Electron affinity, band gap and ionisation energy of films with (001) faces

For 7 films with (001) faces, I ran SCAN calculations in VASP and collected the electron affinity, band gap and ionisation energy in the table below. All geometries come from an earlier relaxation with r2SCAN.

\begin{tabular}{lrrrrr}
\hline
crystal & crystal structure & film & electron affinity (eV) & band gap (eV) & ionisation energy (eV) \\
\hline
BaO(001) & rock salt & 5.5 Å & 0.8 & 2.2 & 3.06 \\
YbS(001) & rock salt & 17.0 Å & 3.0 & 2.2 & 5.25 \\
PbSe(001) & rock salt & 12.4 Å & 3.4 & 1.3 & 4.64 \\
BiVO4(001) & I4\_1/a & 5.8 Å & 4.7 & 2.9 & 7.60 \\
SiGeO4(001) & C2 & 19.0 Å & 4.8 & 3.6 & 8.43 \\
AgReO4(001) & I4\_1/a & 5.7 Å & 5.1 & 2.2 & 7.35 \\
GeO2(001) & P4\_12\_12 & 10.8 Å & 5.6 & 2.7 & 8.35 \\
\hline
\end{tabular}

There is a tendency for the ionisation energy to be higher where the band gap is larger. BaO(001) has a larger band gap than PbSe(001) (2.2 eV vs. 1.3 eV), yet the ionisation energy of BaO(001) is lower: 3.06 eV vs. 4.64 eV. PbSe(001) sits at the low end with a band gap of 1.3 eV, and SiGeO4(001) at the high end with 3.6 eV.